Crystals of space group P-1 that contain oxygen, calculated effective electron mass and density

Below are effective electron mass and density of 6 crystals of space group P-1 that contain oxygen. All values were calculated with r2SCAN+rVV10 in the unnamed code.

```
crystal    electron mass (mₑ)  density (g/cm³)
PH2C8OF3                 3.20             1.94
TeH5C9ClO                2.83             2.40
H5C5N3O                  2.11             1.59
MgMnW2O8                 2.07             7.20
ZrHf3O8                  1.08             9.46
H3C4S2NO                 0.95             1.82
```

The highest density belongs to ZrHf3O8 (9.46 g/cm³), the lowest density to H5C5N3O (1.59 g/cm³). Sorting by effective electron mass gives no clear trend in density. For H5C5N3O and MgMnW2O8, effective electron mass nearly matches (2.11 mₑ vs 2.07 mₑ), but density does not (1.59 g/cm³ vs 7.20 g/cm³).